Table of density of states near the Fermi level and work function for films with (010) faces

This entry lists 20 films with (010) faces together with their density of states near the Fermi level and work function, which I obtained from r2SCAN calculations in VASP. The crystal structures were relaxed beforehand with PBE, not with the method used here.

```
crystal,crystal structure,film,DOS within 0.2 eV of the Fermi level (states/eV per atom),work function (eV)
Zr2SiGe(010),P2_1/m,3.9 Å,0.55,3.9
TiMo2(010),Fmmm,4.6 Å,1.48,4.5
MoGeO4(010),Cmmm,6.7 Å,0.29,5.5
TaNbAl6(010),C2/m,9.6 Å,0.40,4.4
NiPdGe(010),Amm2,16.6 Å,0.34,4.7
Hf5NbC6(010),C2/m,14.7 Å,0.26,3.3
ZrSn2(010),Fddd,4.8 Å,0.64,4.6
LaNiC2(010),Amm2,9.1 Å,0.46,3.3
NiSb2(010),Pnnm,12.8 Å,0.51,4.6
VPt2(010),Immm,3.8 Å,1.68,5.6
WSiGe(010),Fmm2,7.0 Å,0.59,4.4
ZrHf4N5(010),Immm,4.5 Å,0.43,2.8
Al2CuAg2(010),Immm,7.8 Å,0.37,4.3
HfTa2NbO8(010),Imm2,3.5 Å,0.36,5.2
CoNiCuSn(010),P2_1/m,4.3 Å,0.69,4.6
Al6Co(010),Immm,9.4 Å,0.48,4.5
Ta2NbCN2(010),Amm2,4.6 Å,0.98,4.5
TiWSi2(010),P-6m2,4.5 Å,0.91,3.8
TiVSi4(010),P2_1/m,7.1 Å,0.50,4.6
W4Mo(010),Fmmm,4.5 Å,0.96,4.6
```

The work function ranges from 2.8 eV for ZrHf4N5(010) to 5.6 eV for VPt2(010). In this set the work function does not follow the density of states near the Fermi level in any clear way. I get a mean work function of 3.7 eV for the 3 crystals that contain carbon and 4.5 eV for the remaining ones.